### Formation energy and band gap across crystals that contain oxygen, as calculated

Using PBE as implemented in Quantum ESPRESSO, we computed the formation energy and band gap of 8 crystals that contain oxygen, and the table shows them side by side.

```json
[
  {"crystal": "Na7InO4 (Cmmm)", "formation energy (eV/atom)": -0.99, "band gap (eV)": 0.0},
  {"crystal": "AlGaIn2O4 (P312)", "formation energy (eV/atom)": -1.75, "band gap (eV)": 0.0},
  {"crystal": "HfW3S4O4 (Cmmm)", "formation energy (eV/atom)": -1.27, "band gap (eV)": 0.0},
  {"crystal": "Fe2PbO4 (Ama2)", "formation energy (eV/atom)": -1.15, "band gap (eV)": 1.6},
  {"crystal": "HfSi2GeO8 (Pmmm)", "formation energy (eV/atom)": -2.38, "band gap (eV)": 1.7},
  {"crystal": "AlInO3 (Imma)", "formation energy (eV/atom)": -2.16, "band gap (eV)": 1.7},
  {"crystal": "ScGaO3 (P6_3/mmc)", "formation energy (eV/atom)": -2.67, "band gap (eV)": 2.7},
  {"crystal": "KAlSiO4 (P6_3)", "formation energy (eV/atom)": -2.78, "band gap (eV)": 4.5}
]
```

No other crystal in the table reaches the formation energy of Na7InO4, −0.99 eV/atom, and none falls below that of KAlSiO4, −2.78 eV/atom. In most rows, band gap and formation energy pull in opposite directions: a larger band gap usually comes with a lower formation energy. Fe2PbO4 and AlGaIn2O4 do not fit the pattern. The band gap of Fe2PbO4, 1.6 eV, is larger than that of AlGaIn2O4, 0.0 eV, but its formation energy is higher: −1.15 eV/atom versus −1.75 eV/atom.